Table: mean nearest-neighbour distance, formation energy and elastic constant C44 for crystals of three elements

Below are 13 crystals of three elements with their mean nearest-neighbour distance, formation energy and elastic constant C44, as calculated in UPET 0.3.1 with PET-MAD-S 1.6. The mean atomic mass column is taken from the formula rather than from the calculations.

| crystal | structure | mean nearest-neighbour distance (Å) | mean atomic mass (u) | formation energy (eV/atom) | C44 (GPa) |
|---|---|---|---|---|---|
| GaAgAu2 | F-43m | 2.8216 | 142.88 | 0.01 | 0.70 |
| Pb2IN | R-3m | 2.8322 | 138.83 | 0.03 | 28.84 |
| CdAg2Au | P-3m1 | 2.9191 | 131.28 | -0.04 | 22.78 |
| Hf2GaC | R-3m | 2.4309 | 109.68 | -0.85 | 73.16 |
| AlIn2Sb3 | I-4m2 | 2.7555 | 103.65 | -0.24 | 30.14 |
| TiNbRu2 | Heusler | 2.7121 | 85.73 | -0.56 | 77.82 |
| MgCd4S5 | I-4 | 2.4958 | 63.42 | -1.00 | 24.90 |
| Ga7As3P4 | R3 | 2.3817 | 59.77 | -0.48 | 40.32 |
| ScAgS2 | P-42_1m | 2.5506 | 54.24 | -1.43 | 37.73 |
| ZrNb3N4 | R-3m | 2.2235 | 53.25 | -1.33 | 159.35 |
| ZrSiN2 | P4/mmm | 2.2334 | 36.83 | -0.68 | 61.70 |
| Si5Ge2C3 | I-4m2 | 2.0154 | 32.17 | 0.18 | 114.39 |
| Ca3PF3 | Pm-3m | 2.6389 | 29.74 | -2.88 | 30.43 |

ZrNb3N4 comes out with the highest elastic constant C44, at 159.35 GPa, while GaAgAu2 has the lowest elastic constant C44, at 0.70 GPa. On the whole, the mean nearest-neighbour distance and the elastic constant C44 move in opposite directions: a larger mean nearest-neighbour distance tends to come with a lower elastic constant C44. TiNbRu2 and MgCd4S5 go the other way. Although the mean nearest-neighbour distance of TiNbRu2 (2.7121 Å) is larger than that of MgCd4S5 (2.4958 Å), the elastic constant C44 of TiNbRu2 (77.82 GPa) is higher than that of MgCd4S5 (24.90 GPa). ZrNb3N4 and ZrSiN2 have nearly the same mean nearest-neighbour distance (2.2235 Å and 2.2334 Å), but clearly different elastic constants C44 (159.35 GPa and 61.70 GPa). Looking at the 3 crystals that contain silver, their elastic constant C44 averages 20.40 GPa. The other crystals average 64.11 GPa.